### Computed change in volume per atom and distance to the site's neighbours for a set of point defects in crystals that contain titanium

The table below lists the change in volume per atom and distance to the site's neighbours of 18 point defects in crystals that contain titanium. All values were calculated with CHGNet 0.3.0 in the chgnet package.

```
crystal     crystal structure                                             defect  change in volume (%)  mean distance to neighbours (Å)
TiTaC2                   R-3m                                              25% S                  11.2                           2.6328
TiO2                     Pnma                                            12.5% N                   7.2                           1.8256
HfTi3N4                  Cmmm                                           8.33% Pb                   4.2                           2.3726
TiW                      Cmmm                                             25% Hf                   3.8                           2.7952
TiVO3                     R3c                                           12.5% Pb                   2.7                           2.4714
Ti4C3                    C2/m  6.25% Pb, +3% biaxial strain in the (10-10) plane                   2.7                           2.2673
Ba3Ti2TaO9               Cmmm                         Fe-doped, cell of 30 atoms                   1.6                           2.1885
TiPtSn           half-Heusler                         Hf-doped, cell of 24 atoms                   1.3                           2.7455
HfTiSi4                  C2/m                                           12.5% Al                   1.2                           2.7494
BaTiGe                 P4/nmm  12.5% In, −1.6% biaxial strain in the (001) plane                   1.1                           2.8800
Ti2CN                    R-3m                                           12.5% Mo                   0.7                           2.1742
CdTiO3                    R-3                                            8.33% N                   0.1                           1.9154
ThTi2O6                  C2/c                         Mn-doped, cell of 36 atoms                  -0.5                           1.9264
TiHClO                   Pmm2                                              25% S                  -0.7                           2.3454
HfTiC2                 P4/mmm                                           12.5% Mn                  -0.9                           2.1652
TiAlCo2                P4/mmm                                             25% Fe                  -1.7                           2.5757
SrTiO3                 I4/mcm                          V-doped, cell of 40 atoms                  -1.7                           2.7417
Ti6P5C                   P2/m                                              20% O                  -6.3                           2.2715
```

Knowing the change in volume per atom of a crystal in this set says little about its distance to the site's neighbours. The 7 crystals that contain oxygen have a mean distance to the site's neighbours of 2.2021 Å, against 2.5118 Å for the rest. The distance to the site's neighbours ranges from 1.8256 Å for TiO2 with 12.5% N to 2.8800 Å for BaTiGe with 12.5% In.